Computed surface energy, band gap and mean nearest-neighbour distance for films that contain sulfur

For 7 films that contain sulfur, the surface energy, band gap and mean nearest-neighbour distance were calculated with PBE using Quantum ESPRESSO 7.5 and are given below.

| crystal | crystal structure | film | surface energy (J/m²) | band gap (eV) | mean nearest-neighbour distance (Å) |
|---|---|---|---|---|---|
| NaBiSeS(100) | Pmn2_1 | 6.3 Å | 0.167 | 1.130 | 2.730 |
| CdZnS2(11-20) | R3m | 4.0 Å | 0.259 | 2.375 | 2.326 |
| CdS(10-10) | wurtzite | 7.3 Å | 0.308 | 1.598 | 2.487 |
| Cd5HgS6(010) | Cm | 6.3 Å | 0.370 | 1.493 | 2.513 |
| Pb4SeS3(10-10) | R-3m | 3.7 Å | 0.376 | 1.008 | 2.683 |
| ZnS(11-20) | R3m | 9.6 Å | 0.389 | 2.439 | 2.308 |
| YS(001) | rock salt | 11.1 Å | 0.583 | 0.000 | 2.734 |

The largest band gap belongs to ZnS(11-20) (2.439 eV). The smallest belongs to YS(001) (0.000 eV). The mean nearest-neighbour distance and the band gap tend to run in opposite directions: a larger mean nearest-neighbour distance usually comes with a smaller band gap. NaBiSeS(100) does not follow this tendency: its mean nearest-neighbour distance is larger than that of Pb4SeS3(10-10) (2.730 Å compared with 2.683 Å), yet its band gap is larger (1.130 eV compared with 1.008 eV). With nearly equal mean nearest-neighbour distance, 2.730 Å for NaBiSeS(100) and 2.734 Å for YS(001), the two crystals still differ clearly in band gap, 1.130 eV compared with 0.000 eV.